### Table of density of states near the Fermi level and work function for films with (001) faces

Below, 11 films with (001) faces are listed together with their density of states near the Fermi level and work function. All values were obtained from calculations with revPBE in SIESTA 5.4.2. The crystal structures had previously been relaxed with PBE.

| crystal | crystal structure | film | DOS within 0.2 eV of the Fermi level (states/eV per atom) | work function (eV) |
|---|---|---|---|---|
| Co(001) | fcc | 7.0 Å | 1.2 | 3.990 |
| Fe4Ni(001) | I4/mmm | 21.3 Å | 0.9 | 3.220 |
| ZrNi(001) | Cmcm | 10.2 Å | 0.9 | 3.118 |
| HfNi4As2(001) | P4_2/mnm | 9.4 Å | 0.8 | 4.210 |
| Mo2C(001) | Pbcn | 5.2 Å | 0.7 | 3.723 |
| TiVSi4(001) | P2/c | 6.1 Å | 0.6 | 4.060 |
| Mn3CoB4(001) | – | 8 Å, Co at the surface | 0.6 | 4.645 |
| CoNiSi2(001) | P2_1 | 8.9 Å | 0.5 | 4.441 |
| NiSi(001) | Pnma | 11.2 Å | 0.4 | 4.231 |
| HfN(001) | rock salt | 6.8 Å | 0.3 | 1.854 |
| LuBi(001) | rock salt | 15.5 Å | 0.1 | 3.660 |

No consistent connection is found here between density of states near the Fermi level and work function. A mean work function of 4.359 eV is found for the 3 crystals that contain cobalt. The others average 3.510 eV.